We ran PBEsol calculations in SIESTA 5.4.2 for 9 films with (010) faces. The table shows the resulting ionisation energy, electron affinity and band gap. Geometries were taken from an earlier relaxation with PBE.

| crystal | crystal structure | film | ionisation energy (eV) | electron affinity (eV) | band gap (eV) |
|---|---|---|---|---|---|
| Mg3CdO4(010) | C2/m | 6.2 Å | 4.484 | 3.6 | 0.929 |
| Sc2GaN3(010) | Immm | 6.8 Å | 4.058 | 3.1 | 0.942 |
| TaNbO5(010) | Cm | 5.8 Å | 6.072 | 3.7 | 2.332 |
| SiGe(010) | Imm2 | 17.8 Å, H-capped | 4.366 | 3.5 | 0.843 |
| ZrHfO4(010) | Pc | 5.1 Å | 7.067 | 3.8 | 3.300 |
| YTaO4(010) | C2/c | 16.6 Å | 6.972 | 3.5 | 3.449 |
| Zn4CdTeS4(010) | R3m | 8.0 Å | 5.603 | 3.7 | 1.854 |
| Ge2BiSbTe5(010) | Cm | 6.2 Å | 4.679 | 3.9 | 0.824 |
| SiGeO4(010) | P2_1/c | 4.4 Å | 8.610 | 5.6 | 2.961 |

YTaO4(010) has the largest band gap, at 3.449 eV. Ge2BiSbTe5(010) has the smallest band gap, at 0.824 eV. Where the ionisation energy is higher, the band gap is usually larger too. Ge2BiSbTe5(010) is an exception. Its ionisation energy is higher than that of Sc2GaN3(010) (4.679 eV against 4.058 eV), but its band gap is smaller (0.824 eV against 0.942 eV).